### Computed change in volume per atom, distance to the site's neighbours and maximum atomic spin moment for lutetium-doped crystals

This report covers 6 lutetium-doped crystals. Their change in volume per atom, distance to the site's neighbours and maximum atomic spin moment were obtained from PBE calculations carried out in VASP 6.6.1 and are given in the following table.

<table>
<tr><th>crystal</th><th>crystal structure</th><th>defect</th><th>change in volume (%)</th><th>mean distance to neighbours (Å)</th><th>max. spin moment of an atom (μB)</th></tr>
<tr><td>YFe2</td><td>cubic Laves</td><td>Lu-doped, cell of 24 atoms</td><td>−0.697</td><td>3.02</td><td>1.93</td></tr>
<tr><td>ErYFe4</td><td>F-43m</td><td>Lu-doped, cell of 24 atoms</td><td>−0.391</td><td>3.02</td><td>2.45</td></tr>
<tr><td>BaO2</td><td>I4/mmm</td><td>Lu-doped, cell of 24 atoms</td><td>−0.997</td><td>2.58</td><td>0.46</td></tr>
<tr><td>BaCaF4</td><td>R-3m</td><td>Lu-doped, cell of 24 atoms</td><td>−4.270</td><td>2.36</td><td>0.08</td></tr>
<tr><td>ZrSiO4</td><td>I4_1/a</td><td>Lu-doped, cell of 24 atoms</td><td>2.207</td><td>2.31</td><td>0.07</td></tr>
<tr><td>Zr3HfO8</td><td>Amm2</td><td>Lu-doped, cell of 24 atoms</td><td>1.334</td><td>2.25</td><td>0.07</td></tr>
</table>

Where the maximum atomic spin moment is larger, the distance to the site's neighbours is usually larger too. For the 3 entries that contain oxygen, the mean maximum atomic spin moment amounts to 0.20 μB, as against 1.49 μB for the remainder.